## Calculated volume per atom and formation energy for a set of crystals that contain oxygen

Gathered in the table are 11 crystals that contain oxygen, together with their volume per atom and formation energy as calculated with SevenNet 0.13.0 using SevenNet-0.

```
crystal      structure  volume per atom (Å³)  formation energy (eV/atom)
Si2GeO6           C222                14.893                       −2.42
Sr4ZrHf3O12       P4/m                14.038                       −3.39
Li3CuO3       P4_2/mnm                 9.991                       −1.48
TiO2              I4/m                12.181                       −3.07
NbInO4          Cmc2_1                13.772                       −2.09
ZrSn2Pb3O9       P-3m1                14.347                       −1.76
MgAlGaO4           R3m                10.533                       −2.42
ZrGe2SnO6         I4mm                13.944                       −1.74
ZrHfO4        P2_12_12                12.695                       −3.47
SrCuOF          P4/nmm                14.138                       −2.04
NaLaHfSnO6       F-43m                13.665                       −2.65
```

Within this table, the formation energy and the volume per atom show no clear relation to each other. The volume per atom spans the range from 9.991 Å³ for Li3CuO3 to 14.893 Å³ for Si2GeO6.